**Tellurium-doped crystals: distance to the site's neighbours and change in volume per atom**

The distance to the site's neighbours and change in volume per atom below were calculated for 6 tellurium-doped crystals with PET-MAD-S 1.6, using UPET 0.3.1.

| crystal | crystal structure | defect | mean distance to neighbours (Å) | change in volume (%) |
|---|---|---|---|---|
| AlGaSbP | R3m | Te-doped, cell of 32 atoms | 2.69 | 0.2 |
| AlIn2P3 | P3m1 | Te-doped, cell of 24 atoms | 2.82 | 2.9 |
| CdS | wurtzite | Te-doped, cell of 48 atoms | 2.84 | 1.4 |
| In3AgP2Se2 | P-4m2 | Te-doped, cell of 32 atoms | 2.85 | 2.4 |
| InP | wurtzite | Te-doped, cell of 36 atoms | 2.86 | 2.0 |
| InCuSe2 | I-42d | Te-doped, cell of 32 atoms | 2.90 | 0.9 |

In this table, distance to the site's neighbours and change in volume per atom show no clear relation.